Calculated band gap, surface energy and mean nearest-neighbour distance of films that contain lanthanum

The table lists 8 films that contain lanthanum with their band gap, surface energy and mean nearest-neighbour distance. All values were calculated with PBEsol in Quantum ESPRESSO 7.5.

\begin{tabular}{lrrrrr}
\hline
crystal & crystal structure & film & band gap (eV) & surface energy (J/m²) & mean nearest-neighbour distance (Å) \\
\hline
La2CdSnO6(001) & P2\_1/c & 12.0 Å & 1.683 & 0.9 & 2.1321 \\
LaBC(100) & I4mm & 9.9 Å & 0.303 & 0.8 & 1.8073 \\
La2ScAlO6(11-20) & R-3 & 5.6 Å & 3.815 & 1.1 & 1.9786 \\
LaPd2Ge2(100) & I4/mmm & 6.5 Å & 0.000 & 1.4 & 2.5983 \\
LaSi(010) & Pnma & 5.9 Å & 0.000 & 1.1 & 2.7534 \\
LaScO3(001) & Pnma & 11.3 Å & 3.661 & 1.2 & 2.1143 \\
LaO(110) & rock salt & 7.2 Å & 0.000 & 1.5 & 2.4354 \\
LaYO3(11-20) & P-3m1 & 5.7 Å & 2.399 & 1.3 & 2.2250 \\
\hline
\end{tabular}

As a rule, a larger band gap comes with a smaller mean nearest-neighbour distance. The trend is clear but not strict. Against the trend, the mean nearest-neighbour distance of LaScO3(001) is larger than that of LaBC(100), at 2.1143 Å against 1.8073 Å. This holds although the band gap of LaScO3(001) is larger, at 3.661 eV against 0.303 eV. Among the crystals, 5 contain oxygen. Their mean band gap is 2.312 eV, against 0.101 eV for the rest.